The following values of Young's modulus, transverse speed of sound, Poisson's ratio and longitudinal speed of sound were obtained from EAM calculations in LAMMPS for 19 crystals of two elements.

```
crystal             Young's modulus (GPa)  transverse speed of sound (km/s)  Poisson's ratio  longitudinal speed of sound (km/s)
W6Mo (R-3)                          395.6                              2.93             0.28                                5.32
WMo3 (C2/m)                         344.2                              3.26             0.31                                6.15
TiMo3 (R-3m)                        262.5                              3.41             0.29                                6.32
FePt3 (Cu3Au type)                  214.9                              2.03             0.37                                4.46
CoPt (R-3m)                         184.2                              2.03             0.37                                4.45
Pd2Pt3 (C2/m)                       181.5                              1.91             0.39                                4.52
Ni3Pd (P4/mmm)                      159.8                              2.48             0.33                                4.91
FeCo3 (C2/m)                        139.9                              2.45             0.36                                5.20
Ni2Pd (Immm)                        136.9                              2.26             0.35                                4.65
CuPd3 (Cmmm)                        136.7                              2.11             0.37                                4.68
Ag3Pt (P6_3/mmc)                    114.4                              1.77             0.36                                3.79
TiAl3 (Pmm2)                        112.8                              3.65             0.32                                7.16
NiAg (P4/mmm)                       102.5                              1.99             0.37                                4.32
Ti3Ag (Cu3Au type)                   84.3                              2.31             0.36                                4.95
AgAu4 (R-3m)                         83.5                              1.30             0.41                                3.29
Al3Cu (P-3m1)                        77.5                              2.74             0.35                                5.65
AlAg (P-3m1)                         72.0                              2.00             0.37                                4.41
ZrAg5 (P4/mmm)                       70.9                              1.64             0.38                                3.73
MgAg3 (Cu3Au type)                   58.4                              1.63             0.38                                3.76
```

Among these crystals, the longitudinal speed of sound of TiAl3 is the highest, at 7.16 km/s. That of AgAu4 is the lowest, at 3.29 km/s. The longitudinal speed of sound broadly follows the transverse speed of sound: where the transverse speed of sound is higher, the longitudinal speed of sound is mostly higher too.

An exception is found in CoPt and Pd2Pt3: although the transverse speed of sound of CoPt is higher (2.03 km/s against 1.91 km/s), its longitudinal speed of sound is lower than that of Pd2Pt3 (4.45 km/s against 4.52 km/s). The 3 crystals that contain titanium have a mean longitudinal speed of sound of 6.14 km/s, while the others have a mean of 4.58 km/s.